**Calculated maximum atomic spin moment and mean nearest-neighbour distance for crystals that contain cobalt**

For 17 crystals that contain cobalt, the maximum atomic spin moment and mean nearest-neighbour distance were calculated with PBEsol, using VASP 6.6.1. The results are collected in the table that follows.

```
crystal               max. spin moment of an atom (μB)  mean nearest-neighbour distance (Å)
Co5N8 (F-43m)                                     0.17                                1.807
Mn3CoB4 (Pm)                                      1.80                                1.968
GaCo2NiN (P4/mmm)                                 0.70                                2.001
LuCo4B (P6/mmm)                                   1.54                                2.212
Co2Si (I4/mmm)                                    0.75                                2.319
Co3NiGe2 (Pm)                                     0.66                                2.351
CoCu2SnSe4 (Fmm2)                                 1.79                                2.370
FeCo4Ni3 (P3m1)                                   2.14                                2.435
TaCo7 (P4/mmm)                                    1.79                                2.447
TaVCo6 (Cmmm)                                     0.95                                2.455
Fe3Co4Ni5 (P4/mmm)                                2.80                                2.455
Fe3Co4Ni (P-6m2)                                  2.31                                2.458
CoRu (Cm)                                         0.65                                2.498
Al6Co3PtRu2 (P4/mmm)                              0.24                                2.501
Co6PdIr3 (Pm)                                     1.80                                2.501
Fe2Co2NiPt3 (I4mm)                                2.71                                2.530
LaCoAgSi2 (I-4m2)                                 0.92                                2.590
```

The largest maximum atomic spin moment in the table belongs to Fe3Co4Ni5 (2.80 μB), the smallest to Co5N8 (0.17 μB). No consistent connection between maximum atomic spin moment and mean nearest-neighbour distance can be read from these values.